## Substitution energy, gap between filled and empty levels and change in volume per atom in aluminium-doped crystals that contain nitrogen

The table holds the substitution energy, gap between filled and empty levels and change in volume per atom of 10 aluminium-doped crystals that contain nitrogen. All values are my own calculations with PBEsol, run in the unnamed plane-wave code.

```
crystal     crystal structure                      defect  substitution energy (eV)  gap between filled and empty levels (eV)  change in volume (%)
Ga2InN3                    Cm  Al-doped, cell of 24 atoms                     −2.91                                     0.973                 −3.17
ScN               zinc blende  Al-doped, cell of 32 atoms                      1.04                                     2.258                 −1.75
YSc2Ga2N5                R-3m  Al-doped, cell of 30 atoms                     −2.03                                     0.819                 −0.61
GaN                  wurtzite  Al-doped, cell of 48 atoms                     −1.74                                     1.965                 −0.33
ZnSiN2                  I-42d  Al-doped, cell of 32 atoms                      0.15                                     0.000                 −0.07
Ba2ZnAsN               P2_1/m  Al-doped, cell of 40 atoms                     −0.39                                     0.000                  0.17
Si2Ge3SnN8                R3m  Al-doped, cell of 28 atoms                      1.04                                     0.000                  1.13
CdCN2                    R-3m  Al-doped, cell of 64 atoms                      2.46                                     0.000                  1.42
Si3N4                    P31c  Al-doped, cell of 28 atoms                      1.82                                     0.000                  1.55
SiGeN2O                  P2_1  Al-doped, cell of 30 atoms                      1.99                                     0.032                  2.25
```

I see the change in volume per atom and the gap between filled and empty levels moving in opposite directions in most cases: a crystal with a larger change in volume per atom usually has a smaller gap between filled and empty levels. Al-doped SiGeN2O does not fit this: its change in volume per atom is larger than that of Al-doped ZnSiN2 (2.25 % against −0.07 %), yet its gap between filled and empty levels is larger (0.032 eV against 0.000 eV). The 4 crystals that contain silicon have a mean gap between filled and empty levels of 0.008 eV, the others one of 1.002 eV. The defect energies are for neutral defects, with atoms exchanged with the pure elements.